For 16 crystals of space group Cmmm that contain tungsten, we calculated the longitudinal speed of sound, bulk modulus and density with MACE-MPA-0, using MACE 0.3.16, and gathered the results in the table.

\begin{tabular}{lrrr}
\hline
crystal & longitudinal speed of sound (km/s) & bulk modulus (GPa) & density (g/cm³) \\
\hline
Co2WMo & 5.72 & 278.9 & 12.68 \\
Ir2RuWO8 & 5.94 & 243.5 & 9.75 \\
NbAl6W & 6.91 & 158.5 & 6.12 \\
NbReW & 5.81 & 354.5 & 15.71 \\
WMo & 5.93 & 339.1 & 14.67 \\
CoW7 & 5.04 & 305.7 & 17.98 \\
ZrTiW12 & 5.12 & 291.9 & 16.95 \\
ReW & 4.92 & 331.2 & 19.96 \\
ZrW & 4.63 & 192.4 & 12.17 \\
WMoO6 & 7.45 & 155.2 & 5.00 \\
AlW7 & 5.23 & 315.9 & 17.24 \\
WMo2O9 & 7.71 & 153.4 & 4.61 \\
TiAl2W & 5.70 & 185.3 & 7.58 \\
NbW & 5.46 & 279.6 & 13.51 \\
VW3Si8 & 7.67 & 271.4 & 8.56 \\
TaW7 & 5.34 & 352.0 & 18.70 \\
\hline
\end{tabular}

- NbReW has the highest bulk modulus in the table, at 354.5 GPa, and WMo2O9 the lowest, at 153.4 GPa.
- The bulk modulus generally follows the density. Crystals with a higher density mostly show a higher bulk modulus, even if not all of them do.
- Compare CoW7 with NbReW. CoW7 has a higher density, 17.98 g/cm³ against 15.71 g/cm³, and still its bulk modulus, at 305.7 GPa, is lower than that of NbReW, at 354.5 GPa.
- On average, the bulk modulus is 184.0 GPa for the 3 crystals that contain oxygen and 281.3 GPa for the others.